A comparison of lattice thermal conductivity at 300 K, minimum optical phonon frequency and maximum zone-centre phonon frequency without LO shift in crystals that contain silicon

Using UPET with PET-MAD-S 1.6, the lattice thermal conductivity at 300 K, minimum optical phonon frequency and maximum zone-centre phonon frequency without LO shift were calculated for 7 crystals that contain silicon, and the results are collected in the table below.

```
crystal	lattice thermal conductivity at 300 K (W/(m K))	min. optical phonon at Γ (cm⁻¹)	max. phonon at Γ, no LO shift (cm⁻¹)
Mg2Si (antifluorite)	11	270	283.0
RuSi (P2_13)	9	138	402.9
Si2Sn (I-4m2)	43	72	441.6
OsSi (P2_13)	18	107	466.2
FeSi (P2_13)	17	207	467.7
Si2As2O (Cmc2_1)	19	75	894.9
Si2P2O (Cmc2_1)	32	105	910.3
```

Among these crystals, the lattice thermal conductivity at 300 K is highest for Si2Sn (43 W/(m K)) and lowest for RuSi (9 W/(m K)). Crystals with a higher minimum optical phonon frequency mostly have a lower lattice thermal conductivity at 300 K, although this is a tendency and not a strict rule. An exception is Mg2Si: its minimum optical phonon frequency is higher than that of RuSi (270 cm⁻¹ against 138 cm⁻¹), yet its lattice thermal conductivity at 300 K is higher (11 W/(m K) against 9 W/(m K)). Although the minimum optical phonon frequency of OsSi (107 cm⁻¹) is almost equal to that of Si2P2O (105 cm⁻¹), the lattice thermal conductivity at 300 K differs clearly: 18 W/(m K) against 32 W/(m K).